Using the unnamed code, the distance to the site's neighbours, change in volume per atom and density of states near the Fermi level were calculated at the PBEsol level for 16 point defects in crystals that contain tin, and the values are summarised in the following table.

| crystal | crystal structure | defect | mean distance to neighbours (Å) | change in volume (%) | DOS within 0.4 eV of the Fermi level (states/eV per atom) |
|---|---|---|---|---|---|
| SiSn9 | R3m | 11.1% Al | 2.64 | -3.682 | 0.25 |
| ZnSnTeSe | R3m | In-doped, cell of 28 atoms | 2.94 | -2.542 | 0.25 |
| Ni3Au3Sn2 | R-3m | 16.7% Zn | 2.61 | -1.994 | 0.46 |
| Ge11Sn5 | Pmm2 | Ga-doped, cell of 32 atoms | 2.47 | -1.594 | 0.12 |
| Si3Sn | P2_1/m | Ga-doped, cell of 32 atoms | 2.50 | -1.473 | 0.15 |
| Pt2Si3Sn2C3 | P3m1 | N-doped, cell of 40 atoms | 1.77 | -0.339 | 0.23 |
| ZrTiSn2 | Pmn2_1 | In-doped, cell of 32 atoms | 2.99 | 0.045 | 0.53 |
| SiGeSn2 | P3m1 | Ga-doped, cell of 32 atoms | 2.55 | 0.169 | 0.15 |
| Y3SnC | Pm-3m | In-doped, cell of 40 atoms | 3.42 | 0.194 | 0.41 |
| Si7Sn3 | R3m | 4.76% As | 2.52 | 0.292 | 0.13 |
| Si2GeSnC2 | Imm2 | Ga-doped, cell of 30 atoms | 2.01 | 0.460 | 0.15 |
| Ge3Sn5 | P-43m | As-doped, cell of 32 atoms | 2.72 | 0.725 | 0.14 |
| SiGe4Sn5 | R3m | Sb-doped, cell of 30 atoms | 2.82 | 0.739 | 0.15 |
| CuAg5Sn2 | Pm | 12.5% Pb | 2.98 | 0.835 | 0.26 |
| La3Ag4Sn4 | Immm | Ba-doped, cell of 33 atoms | 3.38 | 1.254 | 0.33 |
| Cu5AgSn2 | Amm2 | 20% Au | 2.82 | 6.229 | 0.27 |

The distance to the site's neighbours and the density of states near the Fermi level broadly increase together across the table. The comparison of In-doped ZnSnTeSe with Ni3Au3Sn2 with 16.7% Zn runs counter to this trend. Although In-doped ZnSnTeSe has the larger distance to the site's neighbours of the two (2.94 Å against 2.61 Å), its density of states near the Fermi level is lower (0.25 states/eV per atom against 0.46 states/eV per atom).